### The lattice parameter a, density and formation energy of crystals of space group I-42m as calculated

The lattice parameter a, density and formation energy shown in the table for 11 crystals of space group I-42m are not measured but computed, using SevenNet-0+D3(BJ) as implemented in SevenNet 0.13.0.

| crystal | a (Å) | density (g/cm³) | formation energy (eV/atom) |
|---|---|---|---|
| Zr3HfS8 | 6.20 | 4.88 | −1.55 |
| ZnAl2SiAs4 | 5.65 | 4.17 | −0.29 |
| Zr2HfTiS8 | 6.14 | 4.69 | −1.47 |
| LaAl2BiO6 | 5.33 | 7.66 | −2.83 |
| Li3PS4 | 5.55 | 2.02 | −1.03 |
| ZrHf2SnSe8 | 6.51 | 7.09 | −1.00 |
| Zr2HfTiSe8 | 6.44 | 6.35 | −1.15 |
| Zr3HfSe8 | 6.50 | 6.49 | −1.22 |
| ZrHf2SnO8 | 5.09 | 8.43 | −3.08 |
| Zr2HfTiO8 | 5.05 | 6.72 | −3.39 |
| Zr3HfO8 | 5.11 | 7.06 | −3.46 |

The two ends of the table in formation energy are ZnAl2SiAs4, with −0.29 eV/atom, and Zr3HfO8, with −3.46 eV/atom, the former having the highest formation energy and the latter the lowest formation energy. The table suggests that the lattice parameter a follows the formation energy in the same direction, so that a higher formation energy generally goes along with a larger lattice parameter a.

ZnAl2SiAs4 and Zr3HfSe8 run against this tendency. ZnAl2SiAs4 has the higher formation energy (−0.29 eV/atom against −1.22 eV/atom), while its lattice parameter a of 5.65 Å is smaller than the 6.50 Å of Zr3HfSe8. Going down a group for one element while keeping the rest fixed, as in Zr3HfO8 −3.46 eV/atom, Zr3HfS8 −1.55 eV/atom, Zr3HfSe8 −1.22 eV/atom, the formation energy increases steadily.